**Calculated mean nearest-neighbour distance and surface energy of films that contain cobalt**

The mean nearest-neighbour distance and surface energy of 16 films that contain cobalt have been calculated with PET-OMat-S, using UPET. The results are collected in the following table.

| crystal | crystal structure | film | mean nearest-neighbour distance (Å) | surface energy (J/m²) |
|---|---|---|---|---|
| MnCoAs(100) | P4/nmm | 9.0 Å | 2.41 | 1.43 |
| Ta2Co(101) | I4/mcm | 3.9 Å | 2.38 | 2.66 |
| Ti4AlCoN2(11-20) | P-6m2 | 4.4 Å | 2.13 | 2.17 |
| CoGe(100) | C2/m | 5.7 Å | 2.36 | 1.66 |
| CoNi2Cu(110) | P4mm | 7.1 Å | 2.43 | 2.26 |
| CoIrSi2(001) | P2_1 | 4.6 Å | 2.34 | 1.49 |
| Ti3Co2NiSi3(110) | Amm2 | 7.0 Å | 2.33 | 2.44 |
| Al3CoNiAg(11-20) | P3m1 | 6.3 Å | 2.50 | 1.23 |
| HfCo(110) | CsCl type | 11.2 Å | 2.65 | 1.52 |
| CoNi(110) | P4/mmm | 10.3 Å | 2.42 | 2.50 |
| CoRh(11-20) | WC type | 6.5 Å | 2.50 | 2.36 |
| Al2CoNi(100) | P2_1 | 9.1 Å | 2.39 | 1.82 |
| SrCoAgAs2(100) | P4/nmm | 6.5 Å | 2.59 | 0.76 |
| Fe3CoNiPt(110) | P4mm | 3.7 Å | 2.44 | 2.18 |
| CoRe3(10-10) | P6_3/mmc | 9.2 Å | 2.61 | 3.18 |
| TiAlCo2(110) | P4/mmm | 8.3 Å | 2.45 | 1.88 |

The surface energy does not follow the mean nearest-neighbour distance in any clear way here. The highest surface energy in the table is found for CoRe3(10-10) (3.18 J/m²), the lowest for SrCoAgAs2(100) (0.76 J/m²).